The table collects PW91 results from SIESTA for the density of states near the Fermi level and Fermi velocity of 14 crystals that contain vanadium. The structures come from a prior relaxation with PBEsol. We take the mean atomic mass from the formula, so it does not depend on the calculations.

```
crystal               DOS within 0.2 eV of the Fermi level (states/eV per atom)  mean Fermi velocity (×10⁵ m/s)  mean atomic mass (u)
VRuSi (half-Heusler)                                                       1.49                             2.3                  60.0
HfV (WC type)                                                              1.32                             2.4                 114.7
VNiSi (half-Heusler)                                                       1.27                             1.4                  45.9
TiVSi (half-Heusler)                                                       0.98                             3.5                  42.3
VFeC (P3m1)                                                                0.91                             2.3                  39.6
VNi2 (Immm)                                                                0.84                             3.5                  56.1
VPtSi (half-Heusler)                                                       0.76                             1.7                  91.4
VMoC2 (P-3m1)                                                              0.73                             3.1                  42.7
VMnC2 (Amm2)                                                               0.65                             3.0                  32.5
VP (NiAs type)                                                             0.61                             2.5                  41.0
NbVPC (R3m)                                                                0.58                             3.5                  46.7
NbVCS (R3m)                                                                0.53                             3.5                  47.0
NbVBC (R3m)                                                                0.47                             3.7                  41.7
NbVCN (R3m)                                                                0.42                             4.7                  42.5
```

The density of states near the Fermi level and the Fermi velocity run in opposite directions, with a higher density of states near the Fermi level generally going with a lower Fermi velocity. TiVSi departs from this trend: its density of states near the Fermi level is higher than that of VP (0.98 states/eV per atom against 0.61 states/eV per atom), yet its Fermi velocity is higher (3.5 ×10⁵ m/s against 2.5 ×10⁵ m/s). Averaged over the 4 crystals that contain niobium, the density of states near the Fermi level is 0.50 states/eV per atom, compared with 0.96 states/eV per atom for the rest. VRuSi has the highest density of states near the Fermi level in the table (1.49 states/eV per atom), and NbVCN has the lowest density of states near the Fermi level (0.42 states/eV per atom).